Table of lattice parameter a, shear modulus and transverse speed of sound for crystals of space group Fm-3m

Calculations with PBEsol in CP2K provided the lattice parameter a, shear modulus and transverse speed of sound of the 12 crystals of space group Fm-3m listed here.

\begin{tabular}{lrrr}
\hline
crystal & a (Å) & shear modulus (GPa) & transverse speed of sound (km/s) \\
\hline
Ca6AuSiN2 & 9.5612 & 39.31 & 3.24 \\
Ca6SiSnN2 & 9.6483 & 39.95 & 3.61 \\
Ca6SiBiN2 & 9.6523 & 45.76 & 3.50 \\
ZrNbPb2O6 & 8.2410 & 53.99 & 2.56 \\
Ti6AlSnC2 & 8.3684 & 75.02 & 3.81 \\
Ba2TaGaO6 & 8.0714 & 91.90 & 3.42 \\
Ba2ZrNbO6 & 8.3097 & 95.38 & 3.85 \\
Ba2ZrTiO6 & 8.1976 & 106.96 & 4.17 \\
Ba2TiRuO6 & 7.9883 & 107.54 & 3.99 \\
Sr2HfGeO6 & 7.9157 & 109.51 & 3.96 \\
KLaTi2O6 & 7.7866 & 115.79 & 4.72 \\
Na2TaNbO6 & 7.8756 & 116.80 & 4.54 \\
\hline
\end{tabular}

Crystals with a higher transverse speed of sound mostly have a higher shear modulus as well. Ca6SiSnN2 does not follow this tendency: its transverse speed of sound is higher than that of ZrNbPb2O6 (3.61 km/s compared with 2.56 km/s), yet its shear modulus is lower (39.95 GPa compared with 53.99 GPa). Among these crystals, the transverse speed of sound is highest for KLaTi2O6, at 4.72 km/s, and lowest for ZrNbPb2O6, at 2.56 km/s. Of the crystals in the table, 4 contain titanium. Their mean transverse speed of sound is 4.17 km/s, while the others average 3.58 km/s.